The table below lists the effective electron mass, band gap and effective hole mass of 12 crystals of space group P1, all calculated with PBEsol in SIESTA 5.4.2.

| crystal | electron mass (mₑ) | band gap (eV) | hole mass (mₑ) |
|---|---|---|---|
| Y2Sc2InN5 | 0.34 | 0.7 | 0.5 |
| Ta2SbAsO8 | 1.97 | 2.4 | 1.0 |
| Y2TaNbO8 | 1.36 | 2.6 | 1.8 |
| Li2AlGaTe2Se2 | 0.27 | 2.0 | 0.4 |
| Y2Al3GaN6 | 0.59 | 2.2 | 1.2 |
| Li2AlGaTeSe3 | 0.27 | 2.2 | 0.5 |
| HfSiSnO6 | 0.62 | 3.1 | 3.5 |
| Si22GeSn | 0.27 | 0.4 | 0.2 |
| HfSiCO6 | 1.88 | 4.5 | 2.6 |
| MgZn3Cd2O6 | 0.13 | 0.5 | 0.4 |
| In2CdSeS3 | 0.15 | 1.2 | 0.3 |
| Mg3ZnCd2O6 | 0.23 | 1.3 | 0.8 |

- On the whole, crystals with a larger band gap also have a larger effective hole mass. The tendency is not without exceptions.
- Compare Li2AlGaTe2Se2 and Y2Sc2InN5. Although Li2AlGaTe2Se2 has the larger band gap (2.0 eV, with 0.7 eV for Y2Sc2InN5), its effective hole mass is smaller, at 0.4 mₑ against 0.5 mₑ.
- For band gap, the extremes are HfSiCO6 at 4.5 eV and Si22GeSn at 0.4 eV, the former being the largest and the latter the smallest in the set.
- Of the crystals listed, 3 contain cadmium. Their mean band gap is 1.0 eV, whilst the others come to 2.2 eV.

With PBEsol, calculated band gaps generally come out smaller than measured.